I ran LAK calculations in VASP for 8 crystals of three elements. The table gives their band gap and effective electron mass. I took structures that had already been relaxed with r2SCAN+rVV10. The mean atomic mass is simply taken from the composition.

```json
[
  {"crystal": "GaB5N6", "structure": "P-62m", "band gap (eV)": 4.12, "mean atomic mass (u)": 17.32, "electron mass (mₑ)": 1.0},
  {"crystal": "PbHCl2", "structure": "P2_1/c", "band gap (eV)": 1.10, "mean atomic mass (u)": 69.78, "electron mass (mₑ)": 0.8},
  {"crystal": "AlB2N3", "structure": "Fmm2", "band gap (eV)": 3.61, "mean atomic mass (u)": 15.10, "electron mass (mₑ)": 0.6},
  {"crystal": "GaBN2", "structure": "P-6m2", "band gap (eV)": 1.60, "mean atomic mass (u)": 27.14, "electron mass (mₑ)": 0.6},
  {"crystal": "GaBN2", "structure": "Amm2", "band gap (eV)": 3.31, "mean atomic mass (u)": 27.14, "electron mass (mₑ)": 0.6},
  {"crystal": "ScB2N3", "structure": "Fmm2", "band gap (eV)": 1.37, "mean atomic mass (u)": 18.10, "electron mass (mₑ)": 0.6},
  {"crystal": "CoBiS3", "structure": "C2/m", "band gap (eV)": 0.82, "mean atomic mass (u)": 72.82, "electron mass (mₑ)": 0.3},
  {"crystal": "AlGa2N3", "structure": "Fmm2", "band gap (eV)": 1.91, "mean atomic mass (u)": 34.74, "electron mass (mₑ)": 0.2}
]
```

Mean atomic mass and band gap mostly move in opposite directions. Where the mean atomic mass is higher, the band gap is usually smaller. AlGa2N3 is one case that doesn't fit. Its mean atomic mass of 34.74 u is higher than the 18.10 u of ScB2N3. Its band gap of 1.91 eV is larger than the 1.37 eV of ScB2N3. 5 crystals in the table contain boron. Their mean band gap is 2.80 eV, against 1.28 eV for the others.